Here we look at 11 point defects in crystals that contain arsenic. For each one, the outward shift of the neighbours, defect formation energy and maximum shift of a host atom were computed with SevenNet-0, using SevenNet, and the results are collected in the table.

| crystal | crystal structure | defect | mean outward shift of neighbours (Å) | defect formation energy (eV) | max. shift of a host atom (Å) |
|---|---|---|---|---|---|
| In2AsP | P-4m2 | As vacancy, cell of 31 atoms | -0.466 | 1.6 | 0.472 |
| In3SbAsP | Imm2 | P vacancy, cell of 29 atoms | -0.376 | 1.4 | 0.536 |
| In5As3P2 | R3m | In vacancy (site 5 of 5), cell of 29 atoms | -0.238 | 2.8 | 0.411 |
| Al2SbAs | P-4m2 | Al vacancy, cell of 31 atoms | -0.222 | 1.4 | 0.352 |
| In3AsP2 | Imm2 | P-on-In antisite (next to 1 As and 3 P), cell of 30 atoms | -0.216 | 1.1 | 0.238 |
| Ga4In2Sb5As | Pm | Ga vacancy (site 2 of 4), cell of 23 atoms | -0.200 | 1.4 | 0.327 |
| ZrCuSiAs | P4/nmm | Si-on-Cu antisite, cell of 32 atoms | -0.011 | 1.1 | 0.068 |
| Ga2AsN | P-4m2 | Ga-on-As antisite, cell of 32 atoms | 0.000 | 0.8 | 0.233 |
| Ga2In2AsPN2 | Pm | As-on-In antisite (site 4 of 4), cell of 24 atoms | 0.068 | 1.4 | 0.136 |
| Ga2SbAs | P-4m2 | Sb-on-As antisite, cell of 32 atoms | 0.124 | 0.4 | 0.126 |
| BaAgAs | P6_3/mmc | As vacancy, cell of 23 atoms | 0.230 | 2.0 | 0.230 |

Of all the crystals listed, the P vacancy in In3SbAsP has the largest maximum shift of a host atom and the Si-on-Cu antisite in ZrCuSiAs the smallest maximum shift of a host atom, with 0.536 Å and 0.068 Å. Sort the rows by maximum shift of a host atom and the outward shift of the neighbours mostly drops as you go, so a larger maximum shift of a host atom usually means a smaller outward shift of the neighbours. Not every pair follows this rule. The As vacancy in BaAgAs has a larger maximum shift of a host atom than the Si-on-Cu antisite in ZrCuSiAs (0.230 Å against 0.068 Å), yet its outward shift of the neighbours is larger: 0.230 Å against -0.011 Å. The defects here are neutral, and their energies are for atoms exchanged with the pure elements.